**Results for crystals of space group P2/m that contain selenium: volume per atom and density of states near the Fermi level**

This section reports volume per atom and density of states near the Fermi level of 12 crystals of space group P2/m that contain selenium, computed with PBE+D3(BJ) in VASP 6.6.1. The mean atomic mass requires no calculation beyond the formula of each crystal. Whether each of these crystals can be synthesised is not shown by calculations of this kind, and some are known only on paper.

```
crystal     mean atomic mass (u)  volume per atom (Å³)  DOS within 0.2 eV of the Fermi level (states/eV per atom)
ZrPtTe2Se2                   117                24.627                                                        0.3
HfTiTe2Se2                   107                24.610                                                        0.3
NbBiSe4                      103                24.817                                                        0.2
TaSnSe4                      103                24.209                                                        0.4
HfSnSe4                      102                25.161                                                        0.2
ZrWSe4                        98                21.340                                                        0.5
HfNbSe4                       98                22.208                                                        0.4
VBiSe4                        96                23.169                                                        0.5
YNbSe4                        83                24.203                                                        0.2
TaGaSe2S2                     79                21.356                                                        0.2
VAlSe4                        66                20.211                                                        0.5
GaAsSe2S2                     61                19.954                                                        0.5
```

The largest volume per atom in the table belongs to HfSnSe4 (25.161 Å³), the smallest to GaAsSe2S2 (19.954 Å³). The mean atomic mass and the volume per atom broadly rise together: a higher mean atomic mass usually comes with a larger volume per atom. HfTiTe2Se2 and HfSnSe4 do not follow this tendency. HfTiTe2Se2 has the higher mean atomic mass (107 u against 102 u), but its volume per atom (24.610 Å³) is smaller than that of HfSnSe4 (25.161 Å³). One more exception is given by ZrWSe4 and YNbSe4. Although the mean atomic mass of ZrWSe4 is higher (98 u compared with 83 u), the volume per atom of ZrWSe4 is smaller (21.340 Å³ compared with 24.203 Å³).